### Crystals that contain tin: calculated density and mean nearest-neighbour distance

For 11 crystals that contain tin, the density and mean nearest-neighbour distance were calculated with PBE+D3 using CP2K, and the results are given below. The mean atomic mass requires no calculation beyond the formula itself.

```
crystal	structure	mean atomic mass (u)	density (g/cm³)	mean nearest-neighbour distance (Å)
CdCu2SnS4	I-42m	60.81	4.7	2.3574
CaCu2SnSe4	I-4	75.22	4.8	2.5041
Sr3SnO	Pm-3m	79.51	4.8	2.7896
ZnCu2SnSe3S	Cm	72.52	5.4	2.3633
LiAgSnSbAs	Pmm2	86.04	5.6	2.6890
LiAgSnSb2	P-4m2	95.41	5.7	2.8164
BaSnSO2	P4/mmm	64.02	5.7	2.3978
Sn4Te2Se5S	P3m1	96.41	5.8	2.7861
LaLuSn6	P4/mmm	128.27	8.0	3.3069
SnPb3O8	Immm	72.36	8.4	2.1462
CuAuSn2	Pnnm	124.48	9.8	2.6987
```

Most crystals with a higher mean atomic mass also show a larger mean nearest-neighbour distance, although the pattern is not strict. CuAuSn2 has a higher mean atomic mass than Sr3SnO (124.48 u against 79.51 u), yet its mean nearest-neighbour distance is smaller: 2.6987 Å against 2.7896 Å. Of all entries, LaLuSn6 has the largest mean nearest-neighbour distance, 3.3069 Å, and SnPb3O8 the smallest, 2.1462 Å.